**Calculated lattice parameter a and density of states near the Fermi level of crystals of space group Fm-3m that contain oxygen**

Here is what I got for 13 crystals of space group Fm-3m that contain oxygen. The table lists their lattice parameter a and density of states near the Fermi level, all calculated with r2SCAN in VASP 6.6.1.

| crystal | a (Å) | DOS within 0.2 eV of the Fermi level (states/eV per atom) |
|---|---|---|
| SrCaNb2O6 | 8.0362 | 0.237 |
| BaCaNb2O6 | 8.1020 | 0.255 |
| TiTaPb2O6 | 8.0098 | 0.298 |
| KNb2BiO6 | 8.0565 | 0.366 |
| Sr2HfCrO6 | 7.9175 | 0.399 |
| Ba2ZnOsO6 | 8.1054 | 0.460 |
| Ba2RuSnO6 | 8.1623 | 0.474 |
| CoPb2TeO6 | 7.9601 | 0.599 |
| Ba2ScTiO6 | 8.1801 | 0.676 |
| Sr2LaZrO6 | 8.6997 | 0.682 |
| Sr2LaHfO6 | 8.6622 | 0.710 |
| Sr2LaTiO6 | 8.4819 | 0.762 |
| Ba2ScSnO6 | 8.3287 | 0.787 |

- I get the highest density of states near the Fermi level for Ba2ScSnO6, 0.787 states/eV per atom, and the lowest density of states near the Fermi level for SrCaNb2O6, 0.237 states/eV per atom.
- I see a tendency for a larger lattice parameter a to come with a higher density of states near the Fermi level, with a few entries that don't follow it.
- I'd point to BaCaNb2O6 and CoPb2TeO6 as one exception. The lattice parameter a is 8.1020 Å for BaCaNb2O6 and 7.9601 Å for CoPb2TeO6, while the density of states near the Fermi level is 0.255 states/eV per atom for BaCaNb2O6 and 0.599 states/eV per atom for CoPb2TeO6, so the density of states near the Fermi level of BaCaNb2O6 is lower despite its larger lattice parameter a.
- I also see this with SrCaNb2O6 compared to Sr2HfCrO6. The lattice parameter a of SrCaNb2O6 is larger, 8.0362 Å against 7.9175 Å, while its density of states near the Fermi level is lower, 0.237 states/eV per atom against 0.399 states/eV per atom.
- The mean density of states near the Fermi level is 0.286 states/eV per atom among the 3 crystals that contain niobium, against 0.585 states/eV per atom among those that don't.
- If you follow one element down its group, Sr2LaTiO6 0.762 states/eV per atom, Sr2LaZrO6 0.682 states/eV per atom, Sr2LaHfO6 0.710 states/eV per atom, the density of states near the Fermi level neither rises nor falls consistently.